For 10 films with (110) faces, the surface energy and mean nearest-neighbour distance were calculated with MACE at the MACE-MPA-0 level. The results are given in the table.

```
crystal         crystal structure   film  surface energy (J/m²)  mean nearest-neighbour distance (Å)
ZrSiO4(110)              I4_1/amd  9.4 Å                    1.1                               1.7324
TiO2(110)                    C2/m  7.2 Å                    0.5                               1.8290
InAlN2(110)                P4/mmm  4.4 Å                    0.6                               2.0725
ZnCdO2(110)                P4/mmm  6.8 Å                    0.4                               2.2041
Hf2CN(110)                 P4/mmm  6.9 Å                    1.8                               2.2490
MnCo2Pd(110)                 P4mm  3.9 Å                    1.8                               2.3820
ZnCrFeCo(110)               F-43m  6.1 Å                    1.5                               2.4457
Al5Cu3Ru2(110)               C2/m  7.9 Å                    1.6                               2.4913
CdGeAs2(110)                I-42d  8.4 Å                    0.4                               2.5109
ZnPt(110)                  P4/mmm  8.1 Å                    1.5                               2.6580
```

Among the crystals listed, the mean nearest-neighbour distance is largest for ZnPt(110), at 2.6580 Å, and smallest for ZrSiO4(110), at 1.7324 Å. For the crystals listed, the surface energy does not follow the mean nearest-neighbour distance in any evident way. For Al5Cu3Ru2(110) and CdGeAs2(110), the mean nearest-neighbour distance is nearly identical (2.4913 Å and 2.5109 Å), but the surface energy differs markedly (1.6 J/m² and 0.4 J/m²).